## Results for crystals that contain iron: formation energy and net spin moment per atom

Here we have 11 crystals that contain iron. Their formation energy and net spin moment per atom were computed with LDA, using Quantum ESPRESSO 7.5.

| crystal | structure | formation energy (eV/atom) | net moment per atom (μB) |
|---|---|---|---|
| MnZn6Be6FeCo2 | I-42m | -0.03 | 0.23 |
| LaFeO3 | cubic perovskite | -2.78 | 0.51 |
| Ba2LaFe3O9 | P-3m1 | -2.50 | 0.64 |
| Fe2Ni9Pt | P4/mmm | -0.06 | 0.93 |
| FeNi4 | Immm | -0.03 | 0.99 |
| FePb | P6/mmm | 0.34 | 1.01 |
| MnFe | CsCl type | 0.10 | 1.46 |
| Fe2Ni | I4/mmm | 0.01 | 1.74 |
| Fe3CoNiPt | P4mm | 0.04 | 1.80 |
| Fe7Pd | Im-3m | 0.11 | 2.18 |
| FeCo | CsCl type | 0.01 | 2.19 |

Looking at the net spin moment per atom, FeCo sits at the top with 2.19 μB, while MnZn6Be6FeCo2 is at the bottom with 0.23 μB. The formation energy and the net spin moment per atom tend to go up together: where the formation energy is higher, the net spin moment per atom is mostly larger as well. The tendency does not hold for FePb compared with FeCo. Although the formation energy of FePb is higher, at 0.34 eV/atom against 0.01 eV/atom, its net spin moment per atom of 1.01 μB is smaller than the 2.19 μB of FeCo.